Oxygen interstitials, with computed maximum atomic spin moment and gap between filled and empty levels

Listed below are the maximum atomic spin moment and gap between filled and empty levels of 11 oxygen interstitials. None of the values is taken from experiment: each was calculated with r2SCAN, with VASP used for the runs.

<table>
<tr><th>crystal</th><th>crystal structure</th><th>defect</th><th>max. spin moment of an atom (μB)</th><th>gap between filled and empty levels (eV)</th></tr>
<tr><td>FeBO3</td><td>R-3c</td><td>O interstitial, cell of 41 atoms</td><td>4.11</td><td>1.6</td></tr>
<tr><td>MnNiO3</td><td>R-3</td><td>O interstitial, cell of 41 atoms</td><td>2.75</td><td>1.5</td></tr>
<tr><td>CsFeS2</td><td>Immm</td><td>O interstitial, cell of 33 atoms</td><td>3.36</td><td>1.1</td></tr>
<tr><td>SrTiO3</td><td>cubic perovskite</td><td>O interstitial, cell of 41 atoms</td><td>1.08</td><td>1.8</td></tr>
<tr><td>MnO</td><td>R-3m</td><td>O interstitial, cell of 29 atoms</td><td>4.45</td><td>0.4</td></tr>
<tr><td>CuPbAsO4</td><td>P-1</td><td>O interstitial, cell of 29 atoms</td><td>0.58</td><td>0.5</td></tr>
<tr><td>MgMnO2</td><td>P2_1/m</td><td>O interstitial, cell of 33 atoms</td><td>4.46</td><td>2.1</td></tr>
<tr><td>TiVO3</td><td>R3c</td><td>O interstitial, cell of 41 atoms</td><td>2.31</td><td>0.0</td></tr>
<tr><td>BaNaZrNbO6</td><td>F-43m</td><td>O interstitial, cell of 31 atoms</td><td>1.22</td><td>1.3</td></tr>
<tr><td>ZnCr2O4</td><td>I4_1/amd</td><td>O interstitial, cell of 29 atoms</td><td>2.83</td><td>2.2</td></tr>
<tr><td>BaSrHf2O6</td><td>Cmmm</td><td>O interstitial, cell of 31 atoms</td><td>1.06</td><td>1.5</td></tr>
</table>

No clear relation between the gap between filled and empty levels and the maximum atomic spin moment can be seen in this table. The largest gap between filled and empty levels in the table is found for the O interstitial in ZnCr2O4, at 2.2 eV, and the smallest gap between filled and empty levels for the O interstitial in TiVO3, at 0.0 eV.